We calculated the minimum direct gap and volume per atom for 11 crystals that contain fluorine, using AM05 in VASP 6.6.1, and collected the results in the table that follows. Keep in mind that the mean atomic mass is fixed by the formula and isn't calculated.

<table>
<tr><th>crystal</th><th>mean atomic mass (u)</th><th>minimum direct gap (eV)</th><th>volume per atom (Å³)</th></tr>
<tr><td>SrF2 (fluorite)</td><td>42</td><td>7.078</td><td>16.289</td></tr>
<tr><td>KZnF3 (cubic perovskite)</td><td>32</td><td>5.420</td><td>13.599</td></tr>
<tr><td>BaClF (P4/nmm)</td><td>64</td><td>5.406</td><td>23.498</td></tr>
<tr><td>Na2ClF (P4/mmm)</td><td>25</td><td>5.223</td><td>18.529</td></tr>
<tr><td>Rb2NaBiF6 (P4/mmm)</td><td>52</td><td>3.343</td><td>19.882</td></tr>
<tr><td>Cs2NaBiF6 (P4/mmm)</td><td>61</td><td>3.322</td><td>20.887</td></tr>
<tr><td>LaH2F (P6/mmm)</td><td>40</td><td>2.417</td><td>17.262</td></tr>
<tr><td>TlF (rock salt)</td><td>112</td><td>2.086</td><td>21.817</td></tr>
<tr><td>ScH2F (P4/mmm)</td><td>16</td><td>2.062</td><td>15.195</td></tr>
<tr><td>LiAgF2 (P6_3/mmc)</td><td>38</td><td>2.043</td><td>10.953</td></tr>
<tr><td>LiAgF2 (P3m1)</td><td>38</td><td>1.874</td><td>12.823</td></tr>
</table>

The mean atomic mass and the volume per atom go the same way on the whole, in that the higher the one, the larger the other, as a rule rather than without fail. Compare LiAgF2 (P6_3/mmc) with ScH2F. The mean atomic mass is higher for LiAgF2 (P6_3/mmc) (38 u against 16 u), but the volume per atom of LiAgF2 (P6_3/mmc) is smaller (10.953 Å³ against 15.195 Å³). We see the same kind of exception again with LiAgF2 (P3m1) and Na2ClF. Here LiAgF2 (P3m1) has the higher mean atomic mass, 38 u against 25 u for Na2ClF, so you might expect its volume per atom to follow, but the volume per atom of LiAgF2 (P3m1) is smaller, at 12.823 Å³ compared with 18.529 Å³.